### Table: minimum direct gap and effective electron mass for crystals of four elements

For 10 crystals of four elements, the minimum direct gap and effective electron mass were computed with GLLB-SC in GPAW. The table shows them. Before these calculations, the structures were relaxed with HSE06, a different method.

| crystal | minimum direct gap (eV) | electron mass (mₑ) |
|---|---|---|
| Li8SnPbO8 (Amm2) | 4.13 | 0.71 |
| Cs2AgBiCl6 (Fm-3m) | 4.30 | 0.37 |
| CdPb2SeS2 (P-3m1) | 1.47 | 0.28 |
| MgPb2SeS2 (P-3m1) | 1.55 | 0.30 |
| NbAlPb2O6 (Fm-3m) | 4.53 | 0.74 |
| Ba2TaBiO6 (C2/m) | 4.36 | 0.59 |
| Li8SiSnO8 (Amm2) | 6.46 | 0.76 |
| SiSnPb2P4 (I-4) | 0.78 | 0.34 |
| HgPb2SeS2 (P-3m1) | 1.12 | 0.24 |
| ZnHgPbSe3 (P3m1) | 1.44 | 0.16 |

In most cases, the crystal with the larger effective electron mass also has the larger minimum direct gap. SiSnPb2P4 and CdPb2SeS2 go against this. The effective electron mass of SiSnPb2P4 is larger (0.34 mₑ against 0.28 mₑ), but its minimum direct gap is smaller (0.78 eV against 1.47 eV).

The 4 crystals that contain oxygen have a mean minimum direct gap of 4.87 eV. For the others the mean is 1.78 eV. The minimum direct gap ranges from 0.78 eV for SiSnPb2P4 to 6.46 eV for Li8SiSnO8.